Table of crystals of space group I-4 with formation energy, lattice parameter c, volume per atom and band gap

The following table holds calculated formation energy, lattice parameter c, volume per atom and band gap for 14 crystals of space group I-4. The unnamed code was used with r2SCAN+SOC for all of them.

```
crystal      formation energy (eV/atom)    c (Å)  volume per atom (Å³)  band gap (eV)
In2CuAgS4                        -0.622  11.3529                 22.82           0.43
In2AgAuS4                        -0.496  11.4053                 24.29           0.16
GaAgSnS4                         -0.567  10.1963                 24.26           1.86
LiCuHgPbTe4                      -0.339  12.4589                 32.41           0.00
GaAuSnS4                         -0.463  10.4346                 23.61           1.15
HfZnCu2Se4                       -0.746  11.4146                 22.93           1.28
Cd2SiGeAs4                       -0.182  11.1201                 24.59           0.54
MgCuAgSiSe4                      -0.615  11.2675                 23.46           1.10
LiGaSnS4                         -0.879  10.1775                 23.44           2.75
GaCu2BSe4                        -0.368  10.4556                 19.29           1.26
InCu2BSe4                        -0.344  10.8365                 20.58           0.91
AlCu2BSe4                        -0.454  10.4444                 19.20           1.80
NaGaSnS4                         -0.857   9.1525                 26.03           2.90
TlCu2BSe4                        -0.205  10.9826                 21.01           0.20
```

The band gap ranges from 0.00 eV for LiCuHgPbTe4 to 2.90 eV for NaGaSnS4. As a rule, a larger band gap goes with a smaller lattice parameter c in this table.

An exception is HfZnCu2Se4. Its band gap of 1.28 eV is larger than the 0.20 eV of TlCu2BSe4. Its lattice parameter c of 11.4146 Å is larger than the 10.9826 Å of TlCu2BSe4. The series AlCu2BSe4 1.80 eV, GaCu2BSe4 1.26 eV, InCu2BSe4 0.91 eV, TlCu2BSe4 0.20 eV replaces one element by the next one down the group. Each step lowers the band gap. Split the table into two groups. The 4 crystals that contain tin have a mean band gap of 2.17 eV. The rest have a mean of 0.77 eV.